The table lists the maximum shift of a host atom and maximum atomic spin moment of 6 carbon vacancies. We calculate all values with r2SCAN in VASP.

```
crystal	crystal structure	defect	max. shift of a host atom (Å)	max. spin moment of an atom (μB)
K2CaC2O6	R-3m	C vacancy, cell of 32 atoms	0.621	0.8
SiC	zinc blende	C vacancy, cell of 31 atoms	0.014	0.1
MnCO3	R-3c	C vacancy, cell of 39 atoms	0.457	4.6
TiSiC2	P3m1	C vacancy (site 2 of 6), cell of 35 atoms	0.075	0.3
TiSi4C5	Cm	C vacancy (site 4 of 5), cell of 29 atoms	0.292	0.5
Na2PdC2	P-3m1	C vacancy, cell of 29 atoms	0.840	0.5
```

The maximum atomic spin moment and the maximum shift of a host atom follow a common trend: where the maximum atomic spin moment is larger, the maximum shift of a host atom is usually larger too. Compared with the C vacancy in Na2PdC2, the C vacancy in MnCO3 has a larger maximum atomic spin moment (4.6 μB against 0.5 μB), yet a smaller maximum shift of a host atom (0.457 Å against 0.840 Å), contrary to the trend. We split the table into the 3 crystals that contain silicon and the others. Their mean maximum shift of a host atom is 0.127 Å and 0.639 Å, respectively.